What follows are calculated effective hole mass, density, mean nearest-neighbour distance and maximum zone-centre phonon frequency without LO shift for 9 crystals of space group Cmcm. I did the calculations in Quantum ESPRESSO at the PBEsol level.

```
crystal	hole mass (mₑ)	density (g/cm³)	mean nearest-neighbour distance (Å)	max. phonon at Γ, no LO shift (cm⁻¹)
CsCuS2	2.184	3.2	2.50	404.6
CsSrCl3	1.559	3.3	2.97	225.1
CsLiO	3.209	3.4	2.13	807.1
CsAgO	0.661	4.9	2.34	518.1
CsCu2I3	0.887	5.3	2.81	159.7
Ag2SiO3	1.130	5.7	1.81	1072.7
InI	0.189	5.8	3.21	88.7
RbAuSe	0.742	6.3	2.76	235.7
CsAuO	0.733	6.5	2.33	533.8
```

I get the highest maximum zone-centre phonon frequency without LO shift for Ag2SiO3 (1072.7 cm⁻¹) and the lowest maximum zone-centre phonon frequency without LO shift for InI (88.7 cm⁻¹). As far as I can see, maximum zone-centre phonon frequency without LO shift tends to drop as mean nearest-neighbour distance rises in this set. An exception I noticed is CsSrCl3: its mean nearest-neighbour distance of 2.97 Å is above the 2.81 Å of CsCu2I3, but its maximum zone-centre phonon frequency without LO shift, 225.1 cm⁻¹, is higher than the 159.7 cm⁻¹ I get for CsCu2I3. The 4 crystals that contain oxygen have a mean maximum zone-centre phonon frequency without LO shift of 732.9 cm⁻¹. For the others it is 222.8 cm⁻¹.